Computed change in volume per atom and substitution energy of hafnium-doped crystals

Listed here are 17 hafnium-doped crystals with their change in volume per atom and substitution energy. These are calculated values, obtained with r2SCAN+SOC in the unnamed code, not measurements.

```
crystal     crystal structure                      defect  change in volume (%)  substitution energy (eV)
Sc                        fcc  Hf-doped, cell of 27 atoms                -0.678                     0.066
TiCoSi                  P-62m  Hf-doped, cell of 27 atoms                 1.311                     0.095
TaCo3              Cu3Au type  Hf-doped, cell of 32 atoms                 0.625                     0.122
Sc5Ge3               P6_3/mcm  Hf-doped, cell of 32 atoms                -0.284                     0.519
TiAlCu2               Heusler  Hf-doped, cell of 32 atoms                 1.192                    -0.001
Nb3In                   Pm-3n  Hf-doped, cell of 32 atoms                 0.740                    -0.224
Ta3Au                   Pm-3n  Hf-doped, cell of 32 atoms                 0.495                    -0.341
Zr6In2Co                P-62m  Hf-doped, cell of 27 atoms                -0.232                     0.174
VB2                    P6/mmm  Hf-doped, cell of 24 atoms                 3.800                    -0.015
YP5                    P2_1/m  Hf-doped, cell of 36 atoms                -2.619                     1.686
Ga2O3                    C2/m  Hf-doped, cell of 30 atoms                 4.558                    -2.492
Cu2ZnSnS4                 I-4  Hf-doped, cell of 40 atoms                 2.317                     0.042
TaP                    I4_1md  Hf-doped, cell of 36 atoms                 0.676                    -0.383
YC2                    I4/mmm  Hf-doped, cell of 24 atoms                -3.144                     1.221
TiNbAl2Ru4               R-3m  Hf-doped, cell of 32 atoms                 0.492                    -0.042
LiZrAlPd                F-43m  Hf-doped, cell of 32 atoms                -0.268                     0.158
Y5Si3                P6_3/mcm  Hf-doped, cell of 32 atoms                -1.664                     0.590
```

The substitution energy ranges from -2.492 eV for Hf-doped Ga2O3 to 1.686 eV for Hf-doped YP5. The substitution energy and the change in volume per atom tend to run in opposite directions here. Where the substitution energy is higher, the change in volume per atom is mostly smaller. Hf-doped TiCoSi and Hf-doped Ta3Au show an exception. The substitution energy is higher for Hf-doped TiCoSi (0.095 eV, against -0.341 eV for Hf-doped Ta3Au), yet the change in volume per atom of Hf-doped TiCoSi is larger: 1.311 % against 0.495 %. Averaged over the 3 crystals that contain yttrium, the substitution energy is 1.166 eV, compared with -0.166 eV for the rest.